Table of surface energy, density of states near the Fermi level and work function for films with (001) faces

13 films with (001) faces. Columns: surface energy, density of states near the Fermi level and work function. Values calculated with PBE, run in VASP 6.6.1.

\begin{tabular}{lrrrrr}
\hline
crystal & crystal structure & film & surface energy (J/m²) & DOS within 0.2 eV of the Fermi level (states/eV per atom) & work function (eV) \\
\hline
HfNi4As2(001) & P4\_2/mnm & 7.5 Å & 1.49 & 0.84 & 4.58 \\
ScZn2(001) & I4\_1/amd & 17.7 Å & 0.90 & 0.74 & 3.50 \\
MnB(001) & Pnma & 6.2 Å & 3.26 & 0.73 & 4.75 \\
Fe4B3(001) & C2/c & 7.5 Å & 3.33 & 0.71 & 4.48 \\
NbPdSi(001) & Pnma & 11.2 Å & 2.19 & 0.70 & 4.22 \\
HfMoSi(001) & Pnma & 8.2 Å & 2.41 & 0.64 & 4.28 \\
W2Mo(001) & Fmmm & 20.2 Å & 3.20 & 0.62 & 4.78 \\
TiNbO4(001) & P2\_1/c & 10.2 Å & 1.00 & 0.41 & 4.01 \\
MgAl2Cu(001) & Cmcm & 14.2 Å & 1.39 & 0.38 & 4.29 \\
W2MoSi6(001) & C2/m & 17.9 Å & 2.72 & 0.35 & 4.02 \\
LaC2(001) & I4/mmm & 6.6 Å & 0.77 & 0.33 & 3.98 \\
CdAg2(001) & Immm & 18.0 Å & 0.83 & 0.31 & 4.05 \\
ZrHf2CN2(001) & I4/mmm & 6.9 Å & 1.32 & 0.25 & 2.45 \\
\hline
\end{tabular}

Where the work function is larger, the surface energy is mostly higher too. MgAl2Cu(001) vs W2MoSi6(001): the work function of MgAl2Cu(001) is larger (4.29 eV vs 4.02 eV), its surface energy lower (1.39 J/m² vs 2.72 J/m²). Contrary to the trend. Of all entries, W2Mo(001) has the largest work function and ZrHf2CN2(001) the smallest (4.78 eV and 2.45 eV).